For this exercise, 9 crystals that contain niobium were calculated with r2SCAN in VASP, and the table gives their effective electron mass and band gap. A relaxation with PBEsol preceded these calculations and provided the crystal structures. No calculation is needed for the mean atomic mass, which is determined by the formula alone.

| crystal | structure | electron mass (mₑ) | band gap (eV) | mean atomic mass (u) |
|---|---|---|---|---|
| Li4LaNbN4 | P2/m | 0.517 | 1.2 | 31.6 |
| Ba2ScNbO6 | Pmm2 | 0.855 | 1.4 | 50.9 |
| K2TaNbO6 | Pm | 0.497 | 2.3 | 44.8 |
| LaNbO4 | Cmmm | 0.770 | 2.4 | 49.3 |
| NbAlO4 | P2_12_12 | 1.326 | 2.7 | 30.6 |
| Ba2LaNbO6 | Pmm2 | 1.501 | 2.9 | 60.2 |
| LuNbSi2O8 | I-4m2 | 2.198 | 3.3 | 37.7 |
| YNbGe2O8 | I-4 | 2.224 | 3.3 | 37.9 |
| KLiNb2O6 | C2 | 2.692 | 4.1 | 32.8 |

Crystals with a larger effective electron mass mostly have a larger band gap as well. Not every pair follows this. Although Li4LaNbN4 has a larger effective electron mass than K2TaNbO6 (0.517 mₑ against 0.497 mₑ), its band gap is smaller (1.2 eV against 2.3 eV). Of the crystals in the table, KLiNb2O6 has the largest effective electron mass, 2.692 mₑ, and K2TaNbO6 the smallest, 0.497 mₑ. Splitting the table helps: the 3 crystals that contain lanthanum average 0.929 mₑ in effective electron mass, while the others average 1.632 mₑ.